The table lists the formation energy and elastic constant C33 of 11 crystals of space group R-3m, calculated with rev-vdW-DF2 in VASP 6.6.1. The formula alone fixes the mean atomic mass, so it is not a calculated result.

| crystal | mean atomic mass (u) | formation energy (eV/atom) | C33 (GPa) |
|---|---|---|---|
| NiBr2 | 73 | -0.602 | 28 |
| AlSiTe | 61 | -0.248 | 42 |
| As2Te2Se | 97 | -0.071 | 40 |
| La2GeBr2 | 102 | -1.683 | 27 |
| Sb4Se3 | 103 | -0.193 | 45 |
| MgGa2Se4 | 69 | -0.772 | 44 |
| SnPbBr4 | 108 | -1.072 | 18 |
| SnPbI4 | 139 | -0.882 | 20 |
| MnCl2 | 42 | -1.165 | 27 |
| La2GeCl2 | 84 | -1.814 | 25 |
| MgCl2 | 32 | -2.067 | 27 |

A higher formation energy tends to go with a higher elastic constant C33. SnPbBr4 breaks the pattern relative to MgCl2. Its formation energy is higher (-1.072 eV/atom against -2.067 eV/atom), and still its elastic constant C33 is lower (18 GPa against 27 GPa). Of all entries, Sb4Se3 reaches the highest elastic constant C33 (45 GPa), while SnPbBr4 stays at the lowest (18 GPa). We split the table: the 3 crystals that contain selenium average 43 GPa in elastic constant C33, the others 27 GPa.